The table below gives the calculated distance to the site's neighbours and maximum atomic spin moment of 8 point defects in crystals that contain oxygen, obtained with LAK in VASP.

| crystal | crystal structure | defect | mean distance to neighbours (Å) | max. spin moment of an atom (μB) |
|---|---|---|---|---|
| WMoO6 | P4/n | N-doped, cell of 32 atoms | 1.754 | 0.50 |
| KLaTi2O6 | P4/mmm | 16.7% N | 2.061 | 0.58 |
| Sc2O3 | R-3c | 25% Sn | 2.269 | 0.35 |
| Li2ZrTeO6 | R3 | 25% Pb | 2.475 | 0.19 |
| Sr3Ti2O7 | I4/mmm | 14.3% N | 2.033 | 0.58 |
| SiO2 | P3_221 | 11.1% Ga | 1.824 | 0.20 |
| BaTiO3 | Pmm2 | 16.7% C, +1.5% biaxial strain in the (100) plane | 2.191 | 0.81 |
| LiTaO3 | R3c | 25% Hf | 2.077 | 0.27 |

The largest distance to the site's neighbours belongs to Li2ZrTeO6 with 25% Pb (2.475 Å), the smallest distance to the site's neighbours to N-doped WMoO6 (1.754 Å). Knowing the distance to the site's neighbours of a crystal here says little about its maximum atomic spin moment. The distance to the site's neighbours hardly separates KLaTi2O6 with 16.7% N (2.061 Å) from LiTaO3 with 25% Hf (2.077 Å), yet their maximum atomic spin moments are 0.58 μB and 0.27 μB.